Data brief: distance to the site's neighbours and change in volume per atom of point defects in crystals that contain oxygen

The table lists the distance to the site's neighbours and change in volume per atom of 9 point defects in crystals that contain oxygen, calculated with MACE-MPA-0 in MACE 0.3.16.

```
crystal    crystal structure                                          defect  mean distance to neighbours (Å)  change in volume (%)
Mg6ZnO7                 C2/m                      Ga-doped, cell of 42 atoms                           2.0745                  1.02
KTaO3       cubic perovskite                                        14.3% Ba                           2.8455                  1.19
LaInCu2O4               C2/m  6.25% N, +2% biaxial strain in the (001) plane                           1.8059                  0.03
Ir3WO8                  Cmmm                      As-doped, cell of 24 atoms                           2.2295                  5.22
Sr3Ti2O7              I4/mmm                      Se-doped, cell of 48 atoms                           2.4195                  3.58
Zn3CdO4                  R3m                                           25% N                           2.0577                 −0.78
SiGeN2O                   Cm                                         8.33% S                           2.1988                  3.07
WO3                   P6/mmm                      Te-doped, cell of 24 atoms                           1.9349                 −0.81
In2PO5                   P-1                       N-doped, cell of 32 atoms                           1.5788                 −1.41
```

KTaO3 with 14.3% Ba has the largest distance to the site's neighbours (2.8455 Å), while N-doped In2PO5 has the smallest distance to the site's neighbours (1.5788 Å). Where the change in volume per atom is larger, the distance to the site's neighbours is mostly larger too. As-doped Ir3WO8 and KTaO3 with 14.3% Ba run against this: As-doped Ir3WO8 has the larger change in volume per atom (5.22 % against 1.19 %), yet its distance to the site's neighbours is smaller, 2.2295 Å against 2.8455 Å.